Worked example: maximum atomic spin moment and formation energy of crystals that contain gallium

For this exercise we take 8 crystals that contain gallium and tabulate their maximum atomic spin moment and formation energy, values that were calculated with PBE using VASP. Unlike the other columns, the mean atomic mass needs no calculation of this kind, since it follows from the formula.

\begin{tabular}{lrrrr}
\hline
crystal & structure & max. spin moment of an atom (μB) & mean atomic mass (u) & formation energy (eV/atom) \\
\hline
YGa6Fe6 & Immm & 1.98 & 64.8 & -0.315 \\
GaCo3Cu & P2\_13 & 1.39 & 62.0 & 0.097 \\
Zn2GaNi20B6 & Fm-3m & 0.00 & 49.6 & -0.292 \\
MnGa3Ru & P-4c2 & 3.21 & 73.0 & -0.006 \\
YGa6Co4Ni2 & Immm & 0.12 & 66.2 & -0.379 \\
Ta3Ga2CoC & Fd-3m & 0.00 & 107.6 & -0.501 \\
Hf2GaCo2 & P4/mbm & 0.00 & 108.9 & -0.431 \\
EuGaNi2Si & I4mm & 6.44 & 73.4 & -0.591 \\
\hline
\end{tabular}

The formation energy ranges from -0.591 eV/atom for EuGaNi2Si up to 0.097 eV/atom for GaCo3Cu. If we order the crystals by formation energy, the mean atomic mass mostly decreases along the list, so a higher formation energy tends to come with a lower mean atomic mass. A case that runs against it is MnGa3Ru, whose formation energy of -0.006 eV/atom exceeds the -0.315 eV/atom of YGa6Fe6, while its mean atomic mass of 73.0 u is higher than the value for YGa6Fe6, 64.8 u.